Entries: 7 crystals of space group Cm. Columns: volume per atom and density, as calculated with PET-MAD-S 1.6+D3(BJ) in UPET. Mean atomic mass comes from the formula alone, not from the calculations.

| crystal | volume per atom (Å³) | mean atomic mass (u) | density (g/cm³) |
|---|---|---|---|
| In6TeSe2S3 | 28.802 | 89 | 5.14 |
| GaInAs2 | 25.138 | 84 | 5.52 |
| ZrHfSe2S2 | 23.886 | 82 | 5.70 |
| Ga3InSe4 | 25.666 | 80 | 5.17 |
| YAl3In2N6 | 13.043 | 40 | 5.13 |
| Si3GeC4 | 10.631 | 26 | 4.00 |
| Al2GaBN4 | 9.317 | 24 | 4.24 |

The density ranges from 4.00 g/cm³ for Si3GeC4 to 5.70 g/cm³ for ZrHfSe2S2. As a rule, though not without exceptions, a crystal with a higher mean atomic mass also has a higher density. In6TeSe2S3 and ZrHfSe2S2 run against this: In6TeSe2S3 has the higher mean atomic mass (89 u against 82 u), yet its density is lower, 5.14 g/cm³ against 5.70 g/cm³. In6TeSe2S3 is less dense than ZrHfSe2S2 despite heavier atoms. The cause is the volume per atom, 28.802 Å³ for In6TeSe2S3 and 23.886 Å³ for ZrHfSe2S2, as density depends only on mass and volume per atom.